### Table of computed maximum lasting d-shell moment and maximum instantaneous d-shell moment for crystals of two elements

Below we give the maximum lasting d-shell moment and maximum instantaneous d-shell moment for 9 crystals of two elements, as calculated with PBEsol+DMFT in w2dynamics. The geometries stem from an earlier relaxation at the r2SCAN level. DMFT describes the paramagnet at 600 K.

```
crystal  structure  max. lasting moment of a d shell (μB)  max. instantaneous moment of a d shell (μB)
TaNi3       I4/mmm                                    0.0                                         1.03
Al3Ru2      I4/mmm                                    0.0                                         1.36
Ir3Ru         Imm2                                    0.1                                         1.58
Ta4Nb         I4/m                                    0.1                                         1.73
MoAs          Pnma                                    0.1                                         1.76
Mn2P        I4/mcm                                    0.7                                         2.08
GaFe5         Cmmm                                    2.2                                         2.56
Mn5B2         C2/c                                    2.2                                         2.86
Mn5Ge2        C2/c                                    3.3                                         3.53
```

The maximum lasting d-shell moment and the maximum instantaneous d-shell moment follow a common trend: where the maximum lasting d-shell moment is larger, the maximum instantaneous d-shell moment is usually larger too. With 3.53 μB, Mn5Ge2 reaches the largest maximum instantaneous d-shell moment of the set. TaNi3 marks the other end with 1.03 μB. The 3 crystals that contain manganese have a mean maximum instantaneous d-shell moment of 2.82 μB, and the remaining ones a mean maximum instantaneous d-shell moment of 1.67 μB.